**Data brief: defect formation energy, maximum shift of a host atom and outward shift of the neighbours of point defects in crystals that contain germanium**

Below are defect formation energy, maximum shift of a host atom and outward shift of the neighbours of 11 point defects in crystals that contain germanium. None of the values is measured. They were computed in UPET with PET-OMat-S.

```
crystal	crystal structure	defect	defect formation energy (eV)	max. shift of a host atom (Å)	mean outward shift of neighbours (Å)
SiGe3Sn2	P3m1	Ge-on-Si antisite, cell of 24 atoms	-0.2	0.1	0.05
SiGe5N8	Pm	N vacancy (site 4 of 8), cell of 27 atoms	2.3	0.1	-0.08
Si8Ge3C5	P-4	C vacancy (site 4 of 4), cell of 31 atoms	2.2	0.1	0.09
WMo3Si4Ge4	P4mm	Si vacancy (next to 4 Ge, 5 Mo and 1 Si), cell of 23 atoms	1.9	0.1	-0.01
NaLiAu2Ge2	Imm2	Li-on-Na antisite, cell of 24 atoms	-0.2	0.1	-0.03
GeSnO4	Cmmm	Sn vacancy, cell of 23 atoms	10.3	0.1	0.05
W2MoSi4Ge2	Cm	Si vacancy (next to 5 Ge and 5 W), cell of 26 atoms	1.6	0.2	-0.02
Si3GeO8	Cmmm	Si vacancy (site 1 of 2), cell of 23 atoms	13.7	0.2	0.12
Si11Ge2Sn3	R3m	Sn-on-Si antisite (site 11 of 11), cell of 48 atoms	0.0	0.2	0.17
Si2Ge3SnN8	Pm	Sn-on-Ge antisite (site 3 of 3), cell of 28 atoms	1.4	0.2	0.15
Si3Ge2	R3m	Si vacancy (site 3 of 6), cell of 29 atoms	3.5	1.9	-0.56
```

At the top of the outward shift of the neighbours range is the Sn-on-Si antisite in Si11Ge2Sn3, with 0.17 Å. At the bottom is the Si vacancy in Si3Ge2, with -0.56 Å. No clear trend links the maximum shift of a host atom to the outward shift of the neighbours here. A mean outward shift of the neighbours of 0.11 Å holds for the 4 crystals that contain tin. The remaining ones average -0.07 Å. The defects carry no charge. The energies assume atoms are exchanged with the pure elements.